Here are 10 sheets that contain molybdenum with their mean nearest-neighbour distance, energy above the bulk, ionisation energy and electron affinity. The values were calculated with PBE+D3(BJ), using VASP.

```
crystal	form	mean nearest-neighbour distance (Å)	energy above the bulk (J/m²)	ionisation energy (eV)	electron affinity (eV)
WMo2Se4S2	single layer	2.47	0.546	5.4	3.749
Ta2Mo2O11	single layer	1.81	0.473	8.6	5.894
CdMoTeO6	single layer	1.88	0.525	8.1	4.798
WMoSe2S2	3 layers	2.44	0.559	5.0	4.086
WMoS4	2 layers	2.40	0.565	5.3	4.094
W2MoSe2S4	single layer	2.43	0.552	5.5	3.746
Mo2SeS3	single layer	2.42	0.534	5.7	3.996
NbReMo2S8	single layer	2.40	0.535	5.6	4.415
MoS2	3 layers	2.40	0.552	5.3	4.274
WMoSe4	2 layers	2.53	0.578	5.0	3.841
```

WMoSe4 has the highest energy above the bulk in the table, at 0.578 J/m². The lowest energy above the bulk belongs to Ta2Mo2O11, at 0.473 J/m². As a rough guide, the crystals whose energy above the bulk is higher are mostly the ones whose ionisation energy is lower. Compare WMoS4 with WMoSe2S2: the energy above the bulk is 0.565 J/m² for WMoS4 and 0.559 J/m² for WMoSe2S2, so WMoS4 has the higher energy above the bulk. Even so, its ionisation energy of 5.3 eV is higher than the 5.0 eV of WMoSe2S2. Averaged over the 5 crystals that contain tungsten, the energy above the bulk is 0.560 J/m². For the remaining crystals the mean is 0.524 J/m².